### Calculated values of maximum zone-centre phonon frequency without LO shift, minimum optical phonon frequency and lattice parameter a, crystals with the Heusler structure

Values of maximum zone-centre phonon frequency without LO shift, minimum optical phonon frequency and lattice parameter a were calculated for 10 crystals with the Heusler structure using PBE in VASP and are tabulated here.

| crystal | max. phonon at Γ, no LO shift (cm⁻¹) | min. optical phonon at Γ (cm⁻¹) | a (Å) |
|---|---|---|---|
| Sc2AgAu | 204.60 | 55.97 | 6.8353 |
| ZnAl2Pd | 223.38 | 78.97 | 6.2185 |
| VCo2Ge | 232.64 | 217.46 | 5.7697 |
| CdFe2Hg | 178.11 | 101.11 | 6.4434 |
| Zr2HfGa | 166.65 | 109.19 | 6.9010 |
| TaPtRu2 | 127.55 | 101.03 | 6.2726 |
| FeRu2Si | 289.73 | 216.96 | 5.9033 |
| MnGaNi2 | 245.57 | 162.06 | 5.8059 |
| Al2NiW | 299.16 | 154.76 | 6.0647 |
| LiAg2Pb | 233.12 | 72.77 | 6.8780 |

Ranked by lattice parameter a, the crystals largely fall in the reverse order in minimum optical phonon frequency, but the match is not exact. One exception is Zr2HfGa compared with ZnAl2Pd. Its lattice parameter a of 6.9010 Å exceeds the 6.2185 Å of ZnAl2Pd, while its minimum optical phonon frequency of 109.19 cm⁻¹ is higher than the 78.97 cm⁻¹ of ZnAl2Pd. The lattice parameter a ranges from 5.7697 Å for VCo2Ge to 6.9010 Å for Zr2HfGa.